This table holds calculated mean nearest-neighbour distance and lattice parameter c for 10 crystals of space group Cmm2. The method is LDA, the unnamed program. Unlike the other columns, the mean atomic mass comes from the formula alone.

| crystal | mean nearest-neighbour distance (Å) | mean atomic mass (u) | c (Å) |
|---|---|---|---|
| ZnCd3Te2Se2 | 2.5528 | 102.0 | 6.08 |
| CdSn5Se6 | 2.8085 | 98.3 | 3.87 |
| Ga2In2Sb3P | 2.5356 | 95.7 | 6.12 |
| MgSn5Se6 | 2.7750 | 91.0 | 3.90 |
| Ga2In2SbP3 | 2.4432 | 73.0 | 5.80 |
| FeCu3Se2S2 | 2.2345 | 58.6 | 5.26 |
| WSiGe2O8 | 1.8337 | 40.4 | 5.93 |
| HfSiGe2O8 | 1.8363 | 40.0 | 5.82 |
| SiGe2SnO8 | 1.8345 | 35.0 | 5.81 |
| ZrSiGe2O8 | 1.8375 | 32.7 | 5.84 |

- CdSn5Se6 has the largest mean nearest-neighbour distance, 2.8085 Å, and WSiGe2O8 the smallest, 1.8337 Å.
- As a rule, where the mean nearest-neighbour distance is larger, the mean atomic mass is higher too.
- Exceptions exist. For ZrSiGe2O8, the mean nearest-neighbour distance is 1.8375 Å and the mean atomic mass 32.7 u, for WSiGe2O8 they are 1.8337 Å and 40.4 u, so the mean nearest-neighbour distance of ZrSiGe2O8 is larger while its mean atomic mass is lower.